This screening covers 10 films that contain oxygen. For each crystal, the work function, mean nearest-neighbour distance and net spin moment per atom were computed at the PBEsol level using the unnamed code.

| crystal | crystal structure | film | work function (eV) | mean nearest-neighbour distance (Å) | net moment per atom (μB) |
|---|---|---|---|---|---|
| Ti9Se4O14(110) | – | 12 Å, Se at the surface | 4.4 | 1.957 | 0.031 |
| HfVO4(100) | P2_1 | 9.6 Å | 5.0 | 1.930 | 0.167 |
| CrAg2O2(10-10) | P-3m1 | 7.6 Å | 4.5 | 2.034 | 0.530 |
| Ti9N2O7(10-11) | – | 7 Å, N at the surface | 3.8 | 1.940 | 0.038 |
| V4SeO7(110) | – | 13 Å, Se at the surface | 5.1 | 1.915 | 0.333 |
| Mn2ZnO6(10-10) | P-31m | 12.4 Å | 7.0 | 1.764 | 0.444 |
| VInO3(001) | Pnma | 10.4 Å | 3.9 | 1.958 | 0.300 |
| EuO(110) | rock salt | 8.8 Å | 2.4 | 2.379 | 3.497 |
| Sr2FeClO3(100) | P4/nmm | 9.7 Å | 3.3 | 2.230 | 0.621 |
| Gd2SeO2(10-11) | P-3m1 | 9.0 Å | 1.9 | 2.317 | 2.800 |

The work function generally decreases with increasing mean nearest-neighbour distance. This holds for most, though not necessarily all, of the crystals. The trend does not hold for CrAg2O2(10-10) and Ti9N2O7(10-11). CrAg2O2(10-10) has a larger mean nearest-neighbour distance than Ti9N2O7(10-11) (2.034 Å and 1.940 Å). Its work function of 4.5 eV is still larger than the 3.8 eV of Ti9N2O7(10-11). Of all crystals listed, Mn2ZnO6(10-10) has the largest work function (7.0 eV). Gd2SeO2(10-11) has the smallest work function (1.9 eV).